## Films that contain platinum: calculated density of states near the Fermi level and work function

In the following table you will find 13 films that contain platinum together with their density of states near the Fermi level and work function. All of these numbers were calculated with PBEsol in CP2K. All structures come from an earlier relaxation with PBE.

<table>
<tr><th>crystal</th><th>crystal structure</th><th>film</th><th>DOS within 0.2 eV of the Fermi level (states/eV per atom)</th><th>work function (eV)</th></tr>
<tr><td>Pt3W(100)</td><td>I4/mmm</td><td>7.8 Å</td><td>0.6</td><td>5.5</td></tr>
<tr><td>Pt3Te2Se4(100)</td><td>C2/m</td><td>10.1 Å</td><td>0.5</td><td>5.3</td></tr>
<tr><td>MnPt3(111)</td><td>Cu3Au type</td><td>9.1 Å</td><td>1.0</td><td>5.3</td></tr>
<tr><td>AgPt(10-10)</td><td>R-3m</td><td>6.5 Å</td><td>0.6</td><td>5.2</td></tr>
<tr><td>ZnAgPt2(110)</td><td>P4/mmm</td><td>8.1 Å</td><td>0.5</td><td>5.0</td></tr>
<tr><td>Pt2W5Si5Ge3(100)</td><td>–</td><td>8 Å, Pt at the surface</td><td>0.7</td><td>4.9</td></tr>
<tr><td>Cu2Pt3(111)</td><td>–</td><td>12 Å, Cu at the surface</td><td>1.1</td><td>4.8</td></tr>
<tr><td>CoPtSiGe(100)</td><td>P2_1</td><td>9.6 Å</td><td>0.6</td><td>4.7</td></tr>
<tr><td>Al3Pt2(0001)</td><td>P-3m1</td><td>5.2 Å</td><td>0.3</td><td>4.5</td></tr>
<tr><td>Al6CuPt2(10-10)</td><td>P-3m1</td><td>10.8 Å</td><td>0.4</td><td>4.4</td></tr>
<tr><td>ZnPtSn2(10-10)</td><td>P-3m1</td><td>3.8 Å</td><td>0.6</td><td>4.3</td></tr>
<tr><td>Hf4CdPt(100)</td><td>C2/m</td><td>5.8 Å</td><td>2.1</td><td>4.0</td></tr>
<tr><td>Ca2ZnPt(010)</td><td>Amm2</td><td>8.4 Å</td><td>0.5</td><td>3.0</td></tr>
</table>

In this table I see no clear relation between the density of states near the Fermi level and the work function. The highest density of states near the Fermi level in the table belongs to Hf4CdPt(100), at 2.1 states/eV per atom, and the lowest to Al3Pt2(0001), at 0.3 states/eV per atom.